Germanium-doped crystals compared by distance to the site's neighbours and substitution energy

We calculate the distance to the site's neighbours and substitution energy of 18 germanium-doped crystals with PBEsol in VASP 6.6.1 and collect the values in the table below.

| crystal | crystal structure | defect | mean distance to neighbours (Å) | substitution energy (eV) |
|---|---|---|---|---|
| AlGa5N6 | P3m1 | Ge-doped, cell of 48 atoms | 2.24 | 5.6 |
| B2PN | R3m | Ge-doped, cell of 52 atoms | 1.85 | 5.4 |
| Al5GaN6 | P3m1 | Ge-doped, cell of 48 atoms | 1.97 | 4.5 |
| Al5InN6 | P3m1 | Ge-doped, cell of 48 atoms | 1.88 | 3.3 |
| Al2AsP | P-4m2 | Ge-doped, cell of 32 atoms | 2.45 | 2.1 |
| AlGaInP3 | Imm2 | Ge-doped, cell of 30 atoms | 2.51 | 1.9 |
| AlBiO3 | R3c | Ge-doped, cell of 40 atoms | 2.22 | 1.3 |
| In3AsP2 | Pmm2 | Ge-doped, cell of 24 atoms | 2.60 | 1.2 |
| P | – | Ge-doped, sheet, cell of 32 atoms | 2.33 | 1.2 |
| In5As2P3 | R3m | Ge-doped, cell of 30 atoms | 2.58 | 1.2 |
| CsHgSb | P6_3/mmc | Ge-doped, cell of 24 atoms | 2.63 | 1.0 |
| InAlN2 | I-42d | Ge-doped, +1.2% biaxial strain in the (001) plane, cell of 32 atoms | 1.96 | 0.8 |
| W2MoSi6 | Fmmm | Ge-doped, cell of 27 atoms | 2.64 | 0.7 |
| Ga2SbAs | R3m | Ge-doped, cell of 28 atoms | 2.45 | 0.7 |
| CaSi | Cmcm | Ge-doped, cell of 32 atoms | 2.50 | −0.2 |
| FeNi3 | Cu3Au type | Ge-doped, cell of 32 atoms | 2.50 | −0.2 |
| Ti2AlN | P6_3/mmc | Ge-doped, cell of 32 atoms | 2.87 | −0.3 |
| Ti4AlSbC2 | P-6m2 | Ge-doped, cell of 32 atoms | 2.97 | −0.6 |

In most pairs of crystals, the one with the higher substitution energy has the smaller distance to the site's neighbours. Ge-doped AlGaInP3 and Ge-doped InAlN2 go against this tendency: Ge-doped AlGaInP3 has the higher substitution energy (1.9 eV against 0.8 eV), yet its distance to the site's neighbours is larger (2.51 Å against 1.96 Å). Of the crystals, 6 contain nitrogen. Their mean substitution energy is 3.2 eV, compared with 0.9 eV for the rest.